Here are density of states near the Fermi level and volume per atom of 13 crystals of two elements. Every number comes from a PBEsol calculation in GPAW.

| crystal | DOS within 0.2 eV of the Fermi level (states/eV per atom) | volume per atom (Å³) |
|---|---|---|
| ScI2 (fluorite) | 1.7 | 31.444 |
| InSb (CsCl type) | 0.6 | 25.730 |
| AgBi (rock salt) | 0.5 | 24.838 |
| Si3Bi (Im-3m) | 0.5 | 20.428 |
| Au3Sn (Fm-3m) | 0.2 | 18.860 |
| Ta3W4 (C2/m) | 0.5 | 16.381 |
| Pt2Ge (P-62m) | 0.2 | 15.209 |
| GaW3 (Pm-3n) | 0.4 | 15.199 |
| V3Au (Cu3Au type) | 1.7 | 14.088 |
| HfCo3 (Cu3Au type) | 1.2 | 12.469 |
| FeRu (R-3m) | 1.3 | 12.168 |
| Co2Ge (P6_3/mmc) | 1.0 | 11.173 |
| W4N3 (I4/mmm) | 0.7 | 10.911 |

Knowing the volume per atom of a crystal here tells you little about its density of states near the Fermi level.